Below are the maximum atomic spin moment, density of states near the Fermi level and defect formation energy of 6 point defects in crystals that contain vanadium, all computed with PBEsol using SIESTA 5.4.2.

| crystal | crystal structure | defect | max. spin moment of an atom (μB) | DOS within 0.4 eV of the Fermi level (states/eV per atom) | defect formation energy (eV) |
|---|---|---|---|---|---|
| Hf2NbVO8 | Cmm2 | O vacancy (site 2 of 4), cell of 23 atoms | 2.34 | 0.355 | 6.10 |
| NbVO4 | I4_1md | O vacancy (next to 1 Nb and 2 V), cell of 35 atoms | 1.75 | 0.435 | 5.56 |
| V2O3 | R-3c | V vacancy, cell of 39 atoms | 1.35 | 0.543 | -3.88 |
| VO2 | P4_2/mnm | Li interstitial, cell of 25 atoms | 1.15 | 0.473 | -1.67 |
| NbV3O8 | Cmmm | V vacancy (site 2 of 2), cell of 23 atoms | 0.70 | 0.325 | 4.70 |
| VWS4 | – | V vacancy, sheet, cell of 35 atoms | 0.43 | 0.469 | 6.43 |

The maximum atomic spin moment says little about the density of states near the Fermi level in this set of crystals. The maximum atomic spin moment ranges from 0.43 μB for the V vacancy in VWS4 to 2.34 μB for the O vacancy in Hf2NbVO8. The maximum atomic spin moment averages 1.60 μB among the 3 crystals that contain niobium and 0.98 μB among the rest.